# Calculated values of distance to the site's neighbours and change in volume per atom for point defects in crystals that contain nickel

For 13 point defects in crystals that contain nickel, the distance to the site's neighbours and change in volume per atom were calculated with EAM using LAMMPS 22 Jul 2025. The results are tabulated below.

\begin{tabular}{lrrrr}
\hline
crystal & crystal structure & defect & mean distance to neighbours (Å) & change in volume (\%) \\
\hline
ZrNi5 & F-43m & 20\% Pd & 2.4528 & 10.3 \\
Co2Ni9Pt & P4/mmm & 11.1\% Cu & 2.5077 & 0.6 \\
FeNi3 & Cmmm & 4.17\% Cu & 2.5152 & 0.3 \\
Ni & fcc & Ta-doped, cell of 27 atoms & 2.5297 & 1.5 \\
FeNi & Fmmm & 6.25\% Cu & 2.5374 & 0.4 \\
Fe3Ni & Fm-3m & Ag-doped, cell of 32 atoms & 2.5513 & 1.6 \\
Co3Ni4Pt & P4/mmm & 12.5\% Cu & 2.5593 & 0.3 \\
FeCo2Ni & Cmmm & 25\% Al & 2.5599 & 2.4 \\
Fe2Co3Ni3 & P-4m2 & 16.7\% Al & 2.5604 & 2.5 \\
Fe3CoNiPd & Amm2 & 25\% Pt & 2.5700 & -1.1 \\
FeCoNiPt & Pmmm & 25\% Au, −1\% biaxial strain in the (001) plane & 2.5791 & 1.6 \\
Fe2CoNi & Pmm2 & Al-doped, cell of 24 atoms & 2.5875 & 2.0 \\
CoNi3PdPt3 & P-4m2 & 16.7\% Cu & 2.6508 & -2.1 \\
\hline
\end{tabular}

Across the table, the change in volume per atom ranged from −2.1 % for CoNi3PdPt3 with 16.7% Cu to 10.3 % for ZrNi5 with 20% Pd. The change in volume per atom and the distance to the site's neighbours showed no evident connection across these crystals.